Calculations with PBEsol in the unnamed code yielded the volume per atom and density of 14 crystals of space group Cm that contain tin, which are listed below. The mean atomic mass is not a calculated quantity but follows directly from the chemical formula.

| crystal | mean atomic mass (u) | volume per atom (Å³) | density (g/cm³) |
|---|---|---|---|
| Si7Sn | 39 | 21.568 | 3.0 |
| Si9SnC2 | 33 | 16.436 | 3.3 |
| SnPBr | 77 | 27.568 | 4.6 |
| SiGe4Sn3 | 84 | 26.624 | 5.3 |
| ZnCu2SnSe3S | 73 | 21.785 | 5.5 |
| ZnAg2SnSe3S | 84 | 24.711 | 5.6 |
| Ge2SnSe3 | 83 | 23.469 | 5.9 |
| GeSn2C | 81 | 21.479 | 6.2 |
| Ge2SnC3 | 50 | 13.196 | 6.3 |
| Sn3Pb3SeS5 | 101 | 25.227 | 6.7 |
| Sn2Bi2Te5 | 144 | 33.613 | 7.1 |
| ZnAu2SnSe3S | 106 | 24.416 | 7.2 |
| Al2HgSn | 93 | 20.911 | 7.4 |
| In3Au2PdSn6 | 130 | 24.870 | 8.7 |

Among the crystals considered, In3Au2PdSn6 has the highest density (8.7 g/cm³) and Si7Sn the lowest (3.0 g/cm³). The data suggest that the density is generally higher in crystals whose mean atomic mass is higher.

One departure from the trend involves SiGe4Sn3 and Ge2SnC3: SiGe4Sn3 has the higher mean atomic mass of the two (84 u versus 50 u) but the lower density (5.3 g/cm³ versus 6.3 g/cm³). That SiGe4Sn3 is less dense than Ge2SnC3 while having heavier atoms is explained by the volume per atom, which is 26.624 Å³ for SiGe4Sn3 against 13.196 Å³ for Ge2SnC3. Because density is the mean atomic mass over the volume per atom, the larger volume fully accounts for the result.